**Films with (001) faces: net spin moment per atom, work function and density of states near the Fermi level**

Table lists 12 films with (001) faces with net spin moment per atom, work function and density of states near the Fermi level, calculated with r2SCAN in VASP. Crystal structures were relaxed with PBEsol before these calculations.

| crystal | crystal structure | film | net moment per atom (μB) | work function (eV) | DOS within 0.2 eV of the Fermi level (states/eV per atom) |
|---|---|---|---|---|---|
| CoNi4(001) | C2/m | 5.2 Å | 0.966 | 4.564 | 1.161 |
| Co4Ni(001) | Immm | 12.2 Å | 1.594 | 4.331 | 0.906 |
| NiCu(001) | C2/m | 4.2 Å | 0.281 | 4.529 | 0.896 |
| CoCu(001) | – | 7 Å, Co at the surface | 0.955 | 4.479 | 0.872 |
| FeNi2(001) | P2/m | 18.1 Å | 1.431 | 5.006 | 0.799 |
| FeCo(001) | Cmme | 7.9 Å | 2.354 | 5.028 | 0.780 |
| FeNi(001) | – | 8 Å, Fe at the surface | 1.819 | 4.114 | 0.663 |
| FeGe(001) | P2_13 | 6.9 Å | 1.051 | 4.453 | 0.597 |
| Fe2CoPt(001) | Cmcm | 4.1 Å | 2.189 | 4.814 | 0.470 |
| MnAu2(001) | I4/mmm | 8.7 Å | 1.515 | 4.709 | 0.375 |
| VO2(001) | rutile | 7.0 Å | 0.200 | 5.061 | 0.335 |
| Cr3Se4(001) | C2/m | 16.8 Å | 1.429 | 4.994 | 0.262 |

Range of net spin moment per atom: from 0.200 μB for VO2(001) to 2.354 μB for FeCo(001). No clear relation between density of states near the Fermi level and net spin moment per atom in this table.